Crystals that contain arsenic: formation energy and density of states near the Fermi level

The table lists the formation energy and density of states near the Fermi level of 10 crystals that contain arsenic, as calculated with r2SCAN in the unnamed code.

```
crystal	formation energy (eV/atom)	DOS within 0.2 eV of the Fermi level (states/eV per atom)
BaNi2As2 (I4/mmm)	-0.75	0.7
GaCoCuAs (Pmn2_1)	-0.07	0.4
TaMoAsC (P3m1)	-0.20	0.4
LaPd2As2 (I4/mmm)	-1.00	0.3
GaNi5As (P4/mmm)	-0.29	0.2
CuGeAsSe (R3m)	-0.20	0.1
GaIn2As2P5 (R3m)	-0.06	0.1
AlGaBiAs (R3m)	-0.17	0.0
Mg2AsH (P4/mmm)	-0.50	0.0
Ga5Sb4As (R3m)	-0.26	0.0
```

The highest formation energy in the table is found for GaIn2As2P5 (−0.06 eV/atom), the lowest for LaPd2As2 (−1.00 eV/atom). The formation energy and the density of states near the Fermi level vary largely independently of each other in the table. Averaged over the 5 crystals that contain gallium, the formation energy is −0.17 eV/atom, compared with −0.53 eV/atom for the rest of the table.